### Selenium-doped crystals: substitution energy and change in volume per atom

The table lists substitution energy and change in volume per atom for 10 selenium-doped crystals, calculated with r2SCAN in GPAW 26.7.0.

```json
[
  {"crystal": "In2PTe", "crystal structure": "R-3m", "defect": "Se-doped, cell of 28 atoms", "substitution energy (eV)": -0.850, "change in volume (%)": 1.34},
  {"crystal": "Pb3TeS2", "crystal structure": "P-3m1", "defect": "Se-doped, cell of 24 atoms", "substitution energy (eV)": -0.358, "change in volume (%)": -1.33},
  {"crystal": "AlIn2Sb2As", "crystal structure": "P3m1", "defect": "Se-doped, cell of 24 atoms", "substitution energy (eV)": -0.348, "change in volume (%)": -0.59},
  {"crystal": "CdHgS2", "crystal structure": "R3m", "defect": "Se-doped, cell of 28 atoms", "substitution energy (eV)": 0.100, "change in volume (%)": 0.90},
  {"crystal": "ZrSn3S8", "crystal structure": "R-3m", "defect": "Se-doped, cell of 24 atoms", "substitution energy (eV)": 0.162, "change in volume (%)": 0.94},
  {"crystal": "ZrSO", "crystal structure": "P4/nmm", "defect": "Se-doped, cell of 24 atoms", "substitution energy (eV)": 0.656, "change in volume (%)": 1.13},
  {"crystal": "ZrOsP", "crystal structure": "P-62m", "defect": "Se-doped, cell of 27 atoms", "substitution energy (eV)": 1.914, "change in volume (%)": 1.20},
  {"crystal": "B5As2P3", "crystal structure": "Imm2", "defect": "Se-doped, cell of 30 atoms", "substitution energy (eV)": 2.509, "change in volume (%)": 1.26},
  {"crystal": "CdGeP2", "crystal structure": "I-42d", "defect": "Se-doped, cell of 32 atoms", "substitution energy (eV)": 2.624, "change in volume (%)": 1.72},
  {"crystal": "SiC", "crystal structure": "wurtzite", "defect": "Se-doped, cell of 36 atoms", "substitution energy (eV)": 6.520, "change in volume (%)": 2.55}
]
```

- Among these crystals, Se-doped SiC has the largest change in volume per atom, 2.55 %, and Se-doped Pb3TeS2 has the smallest, -1.33 %.
- On the whole, change in volume per atom and substitution energy rise together in this table: where the change in volume per atom is larger, the substitution energy is mostly higher too.
- The comparison of Se-doped In2PTe with Se-doped ZrSn3S8 runs against the tendency: the change in volume per atom of Se-doped In2PTe is larger (1.34 % against 0.94 %), whereas its substitution energy is lower (-0.850 eV against 0.162 eV).

All defects considered here are neutral. Their energies refer to atoms exchanged with the pure elements.